Results for crystals of space group R-3m: elastic constant C12, longitudinal speed of sound, elastic constant C33 and minimum optical phonon frequency

Calculations with PET-OMat-S, carried out in UPET 0.3.1, provided the elastic constant C12, longitudinal speed of sound, elastic constant C33 and minimum optical phonon frequency of the 12 crystals of space group R-3m given in the table.

| crystal | C12 (GPa) | longitudinal speed of sound (km/s) | C33 (GPa) | min. optical phonon at Γ (cm⁻¹) |
|---|---|---|---|---|
| AuPO2 | 68 | 4.3 | 278.3 | -330 |
| AuAsO2 | 62 | 4.0 | 270.3 | -134 |
| TaMo3N4 | 268 | 6.2 | 333.2 | -33 |
| Al2Cu5Ag | 92 | 4.7 | 218.5 | 61 |
| TiNb6N7 | 169 | 7.1 | 324.2 | 69 |
| Al3Co2Ni2 | 114 | 6.1 | 315.7 | 69 |
| Co2NiIr | 131 | 5.3 | 375.0 | 87 |
| ZnGeN2 | 113 | 6.4 | 390.8 | 87 |
| Hf3TaC4 | 123 | 6.1 | 465.5 | 90 |
| Mn2Ni3O5 | 111 | 6.8 | 282.1 | 93 |
| YSc4N5 | 94 | 9.0 | 388.9 | 109 |
| Al3Co | 76 | 6.5 | 200.9 | 116 |

The minimum optical phonon frequencies and longitudinal speeds of sound in the table are broadly correlated: crystals with a higher minimum optical phonon frequency mostly show a higher longitudinal speed of sound. Counter to this tendency, the longitudinal speed of sound of Hf3TaC4 (6.1 km/s) is lower than that of TiNb6N7 (7.1 km/s), even though the minimum optical phonon frequency of Hf3TaC4 is higher (90 cm⁻¹ vs 69 cm⁻¹). The highest minimum optical phonon frequency in the table is found for Al3Co, at 116 cm⁻¹, and the lowest for AuPO2, at -330 cm⁻¹. Negative entries in the phonon frequency table correspond to imaginary frequencies. A structure with such frequencies is not stable in this form.